### The distance to the site's neighbours and substitution energy of tin-doped crystals

Here we have 13 tin-doped crystals. For each one the table gives the distance to the site's neighbours and substitution energy. These are calculated values, from PET-OMat-S runs in UPET.

| crystal | crystal structure | defect | mean distance to neighbours (Å) | substitution energy (eV) |
|---|---|---|---|---|
| ScGaCu2O4 | P-3m1 | Sn-doped, cell of 32 atoms | 2.0996 | 6.28 |
| Zr2Ti3N5 | R-3m | Sn-doped, cell of 40 atoms | 2.1925 | 6.34 |
| Ga3Sb2As | I-4m2 | Sn-doped, cell of 30 atoms | 2.6554 | 0.71 |
| Si3Ge3As2P4 | – | Sn-doped, sheet, cell of 36 atoms | 2.6845 | 1.07 |
| AlCu3 | P4/mmm | Sn-doped, cell of 32 atoms | 2.6858 | 1.05 |
| Rh | fcc | Sn-doped, cell of 27 atoms | 2.7512 | -0.48 |
| NbAl2Ni | I-4m2 | Sn-doped, cell of 36 atoms | 2.8477 | 0.94 |
| Al5Cu2 | P-1 | Sn-doped, cell of 35 atoms | 2.8550 | 1.16 |
| InPt5As | P4/mmm | Sn-doped, cell of 28 atoms | 2.8738 | 0.14 |
| InTe | – | Sn-doped, sheet, cell of 36 atoms | 2.8779 | 0.54 |
| PdSe2 | Pa-3 | Sn-doped, cell of 24 atoms | 2.9107 | 0.61 |
| BiSb3Te4Se2 | – | Sn-doped, sheet, cell of 20 atoms | 3.0573 | -0.19 |
| Ga3Te4 | Fd-3m | Sn-doped, cell of 28 atoms | 3.0595 | 0.09 |

Now compare substitution energy and distance to the site's neighbours. Crystals with a higher substitution energy mostly have a smaller distance to the site's neighbours. This is a tendency, not a strict rule. Here is a case that breaks the rule. Sn-doped PdSe2 has a substitution energy of 0.61 eV, Sn-doped Rh one of -0.48 eV. So the substitution energy is higher for Sn-doped PdSe2. Its distance to the site's neighbours is 2.9107 Å, though, and that is larger than 2.7512 Å for Sn-doped Rh. Start with the extremes. Sn-doped Ga3Te4 has the largest distance to the site's neighbours in the table, at 3.0595 Å. Sn-doped ScGaCu2O4 has the smallest, at 2.0996 Å.